### Crystals of space group P-3m1 that contain selenium compared by band gaps

Using VASP with HSE06+D3(BJ), we calculated the band gaps of 7 crystals of space group P-3m1 that contain selenium. Here are the numbers. Before these calculations, all structures were relaxed with r2SCAN+D3(BJ). Unlike the other columns, the mean atomic mass is simply worked out from the formula.

| crystal | band gap (eV) | mean atomic mass (u) |
|---|---|---|
| TaPtSe4 | 0.000 | 115.3 |
| In2TeSe | 0.918 | 109.1 |
| Pt2SeS3 | 0.834 | 94.2 |
| TiTaSe4 | 0.000 | 90.8 |
| Ga2TeSe | 1.321 | 86.5 |
| Mg2In2Te2Se3 | 2.020 | 85.6 |
| Al2TeSe | 1.607 | 65.1 |

Going down the group in the series Al2TeSe 1.607 eV, Ga2TeSe 1.321 eV, In2TeSe 0.918 eV, the band gap decreases at every step. There is a tendency for a higher mean atomic mass to come with a smaller band gap, with some exceptions. The trend does not hold for In2TeSe and TiTaSe4. The mean atomic mass is 109.1 u for In2TeSe and 90.8 u for TiTaSe4, while the band gap is 0.918 eV for In2TeSe, which is larger than the 0.000 eV of TiTaSe4.